Using SevenNet 0.13.0 with SevenNet-0, we calculated the mean nearest-neighbour distance and surface energy for 12 films that contain iron. The table shows what came out.

| crystal | crystal structure | film | mean nearest-neighbour distance (Å) | surface energy (J/m²) |
|---|---|---|---|---|
| FeTe2(010) | Pnnm | 18.8 Å | 2.5225 | 0.572 |
| FeSb2(010) | Pnnm | 6.4 Å | 2.5186 | 0.919 |
| FePd(10-10) | R-3m | 3.9 Å | 2.5068 | 1.692 |
| FeNi(10-10) | R-3m | 5.7 Å | 2.4615 | 2.180 |
| FeCo2Ge(110) | Heusler | 4.0 Å | 2.4309 | 1.975 |
| CaFe2As2(100) | I4/mmm | 5.9 Å | 2.4245 | 1.211 |
| FeGe(001) | P2_13 | 6.9 Å | 2.3996 | 1.253 |
| YFe2Si2(100) | I4/mmm | 9.8 Å | 2.3851 | 1.804 |
| FeCoNi(11-20) | P3m1 | 3.7 Å | 2.3056 | 2.214 |
| Cr3Fe4(100) | C2/m | 4.1 Å | 2.2936 | 2.698 |
| FeS2(100) | Pnnm | 11.0 Å | 2.1658 | 1.753 |
| FeCoB2(010) | Amm2 | 4.3 Å | 1.9391 | 2.606 |

FeTe2(010) has the largest mean nearest-neighbour distance here, 2.5225 Å, while FeCoB2(010) has the smallest mean nearest-neighbour distance, 1.9391 Å. Crystals with a larger mean nearest-neighbour distance mostly have a lower surface energy. FeNi(10-10) and FeGe(001) go against this. Although FeNi(10-10) has the larger mean nearest-neighbour distance of the two, 2.4615 Å against 2.3996 Å, its surface energy is higher, 2.180 J/m² against 1.253 J/m². FeTe2(010) and FePd(10-10) have nearly the same mean nearest-neighbour distance (2.5225 Å and 2.5068 Å) but clearly different surface energies: 0.572 J/m² and 1.692 J/m².